Calculated volume per atom, density and minimum direct gap in crystals of two elements

Calculations with optB86b-vdW in VASP 6.6.1 gave volume per atom, density and minimum direct gap for 9 crystals of two elements. The table collects the results. The column of mean atomic mass needs no calculation. The formula fixes it.

```
crystal     structure  volume per atom (Å³)  density (g/cm³)  mean atomic mass (u)  minimum direct gap (eV)
Be2C     antifluorite                  6.79              2.4                    10                      4.2
AlN         rock salt                  8.34              4.1                    20                      5.7
LiCl         wurtzite                 20.37              1.7                    21                      6.0
TiO2           P6_222                 19.93              2.2                    27                      3.4
Si5Sn            Imm2                 22.43              3.2                    43                      0.6
SnO2             Fddd                 22.96              3.6                    50                      1.9
Ta2O5            Cmmm                 13.98              7.5                    63                      2.8
InSe            P-6m2                 29.70              5.4                    97                      0.2
PbI2             Cmce                 42.80              6.0                   154                      2.2
```

At 6.0 eV, LiCl has the largest minimum direct gap in the table. At the other end stands InSe, with 0.2 eV. Crystals with a higher mean atomic mass mostly have a smaller minimum direct gap. The rule has exceptions. Compare LiCl with Be2C. The mean atomic mass of LiCl is higher: 21 u against 10 u. The minimum direct gap of LiCl is larger: 6.0 eV against 4.2 eV.